# Crystals that contain indium and their mean nearest-neighbour distance, band gap and density

We have now calculated the mean nearest-neighbour distance, band gap and density for 9 crystals that contain indium, using PBE in SIESTA, and the results are collected in the table. We did not calculate the mean atomic mass. It is simply worked out from the formula. Keep in mind that PBE usually gives band gaps below the measured values.

| crystal | structure | mean nearest-neighbour distance (Å) | band gap (eV) | mean atomic mass (u) | density (g/cm³) |
|---|---|---|---|---|---|
| AlInAsN3 | P2_1 | 1.940 | 1.2 | 43.12 | 5.245 |
| AlIn3As2P2 | Pm | 2.525 | 0.4 | 72.90 | 4.553 |
| In4P3N | P-43m | 2.398 | 0.0 | 70.78 | 4.909 |
| In2AsP | R3m | 2.620 | 0.0 | 83.88 | 4.903 |
| Ga3InP4 | R3m | 2.417 | 0.9 | 55.99 | 4.105 |
| LiInW2O8 | P2 | 1.903 | 2.8 | 51.45 | 7.049 |
| GaInN2 | R-3m | 2.228 | 0.3 | 53.14 | 7.626 |
| GaInSbAs | Cm | 2.617 | 0.0 | 95.31 | 5.224 |
| GaIn5N6 | P3m1 | 2.137 | 0.0 | 60.66 | 6.449 |

On the whole, the band gap goes down as the mean atomic mass goes up, although some crystals may not fit the trend. AlIn3As2P2 and GaIn5N6 go against this. The mean atomic mass of AlIn3As2P2 is higher (72.90 u versus 60.66 u), but its band gap, 0.4 eV, is larger than the 0.0 eV of GaIn5N6.